The following table collects band gaps for 7 crystals of space group Fd-3m. These are calculated values, obtained with PBEsol+D3(BJ) using GPAW. These calculations start from structures that had been relaxed with PBE, not with the method used for the values themselves. The mean atomic mass follows from the formula alone, so it is not among the calculated results.

```
crystal  band gap (eV)  mean atomic mass (u)
CsTe2O6            0.0                    54
KTe2O6             0.0                    43
In2CO              0.0                    64
Sn3N4              0.2                    59
SnSe2              0.3                    92
SiO2               5.5                    20
BaSrF4             6.3                    50
```

If we compare the mean atomic mass with the band gap, no clear pattern appears in this set of crystals.